**Computed shear modulus, transverse speed of sound, density and maximum zone-centre phonon frequency without LO shift of crystals that contain nitrogen**

Here we have 11 crystals that contain nitrogen. Their shear modulus, transverse speed of sound, density and maximum zone-centre phonon frequency without LO shift were computed with PET-OMat-S, using UPET 0.3.1.

| crystal | shear modulus (GPa) | transverse speed of sound (km/s) | density (g/cm³) | max. phonon at Γ, no LO shift (cm⁻¹) |
|---|---|---|---|---|
| W3Mo5N8 (Pmm2) | 204 | 4.17 | 11.7 | 607 |
| TaNbN2 (Pmm2) | 220 | 4.40 | 11.4 | 569 |
| RhRu3N (Pm-3m) | 146 | 3.64 | 11.0 | 357 |
| HfMoN2 (P-6) | 134 | 3.53 | 10.8 | 674 |
| ZrHfRuN3 (P2_1/m) | 115 | 3.41 | 9.9 | 620 |
| Zr2HfTiN4 (P4/mmm) | 134 | 3.99 | 8.4 | 513 |
| Ti4NbN5 (I4/m) | 151 | 5.05 | 5.9 | 574 |
| ScAl2GaN4 (R-3m) | 147 | 5.49 | 4.9 | 735 |
| Sc3AlGaN5 (Cm) | 107 | 4.77 | 4.7 | 688 |
| Ti2PN (R-3m) | 103 | 4.69 | 4.7 | 503 |
| YSc2Al2N5 (R3m) | 118 | 5.07 | 4.6 | 690 |

The highest density in the table belongs to W3Mo5N8 (11.7 g/cm³), the lowest to YSc2Al2N5 (4.6 g/cm³). If you compare crystals two at a time, the one with the higher shear modulus mostly also has the higher density. Look at Ti4NbN5 and HfMoN2 to see that the rule is not strict: Ti4NbN5 has a higher shear modulus (151 GPa against 134 GPa), but a lower density (5.9 g/cm³ against 10.8 g/cm³). With shear moduli of 146 GPa and 147 GPa, RhRu3N and ScAl2GaN4 are almost alike in this respect, yet their densities differ clearly (11.0 g/cm³ and 4.9 g/cm³).